Band gaps in crystals that contain hydrogen, computed values

We ran PBEsol calculations in GPAW with local orbitals for 6 crystals that contain hydrogen. The table shows the resulting band gaps. Before these calculations, the structures were relaxed with a different method, r2SCAN. The mean atomic mass is not a calculated result. It follows from the formula.

| crystal | mean atomic mass (u) | band gap (eV) |
|---|---|---|
| SrGaSiH (P3m1) | 47 | 0.34 |
| Li2HCl (R-3m) | 13 | 3.96 |
| KNaH2SeS (Pm) | 29 | 2.49 |
| KNaH2Se2 (Pm) | 37 | 2.27 |
| CaH2 (Pnma) | 14 | 2.83 |
| KNaH2S2 (Pm) | 21 | 2.85 |

The band gap is largest for Li2HCl (3.96 eV) and smallest for SrGaSiH (0.34 eV). Compare the band gap and mean atomic mass columns. Mostly, where the band gap is larger, the mean atomic mass is lower. Not all crystals follow it. KNaH2S2 has a larger band gap than CaH2, 2.85 eV versus 2.83 eV. Its mean atomic mass, however, is higher: 21 u versus 14 u.